Ionisation energy, electron affinity and minimum direct gap across films that contain aluminium

This table brings together 10 films that contain aluminium and reports their ionisation energy, electron affinity and minimum direct gap, which we compute with r2SCAN+rVV10 in VASP. All calculations start from structures that PBE had already relaxed.

```
crystal             crystal structure                    film  ionisation energy (eV)  electron affinity (eV)  minimum direct gap (eV)
Al4SbAsP2(010)                     Cm                  10.1 Å                   5.495                    4.55                     1.14
Lu2Sc4Al3N9(10-10)                  –  8 Å, Lu at the surface                   3.561                    2.88                     0.72
AlAs(110)                 zinc blende                  16.2 Å                   5.635                    4.31                     1.91
AlN(10-10)                   P6_3/mmc                  14.3 Å                   4.806                    2.67                     2.14
AlGaAsN(11-20)                    R3m                   5.4 Å                   5.275                    4.76                     0.86
AlIn3P4(010)                       Cm                   8.3 Å                   5.650                    3.94                     1.83
GaAlSb2(11-20)                   P3m1                   4.4 Å                   5.450                    3.81                     1.64
Al5As2N3(100)                   I-4m2                   7.1 Å                   3.935                    3.71                     0.22
Al3GaSb3As(11-20)                 R3m                   8.6 Å                   5.134                    4.09                     1.43
AlNO4(100)                        I-4                   6.9 Å                   7.267                    4.58                     2.69
```

The minimum direct gap ranges from 0.22 eV for Al5As2N3(100) to 2.69 eV for AlNO4(100). A larger minimum direct gap usually goes with a higher ionisation energy, although the trend is not strict. One exception involves AlN(10-10) and Al4SbAsP2(010). Although AlN(10-10) has the larger minimum direct gap, with 2.14 eV against 1.14 eV, its ionisation energy of 4.806 eV is lower than that of Al4SbAsP2(010), 5.495 eV. Of the crystals in the table, 5 contain arsenic. Their mean minimum direct gap is 1.11 eV, against 1.80 eV for the remainder.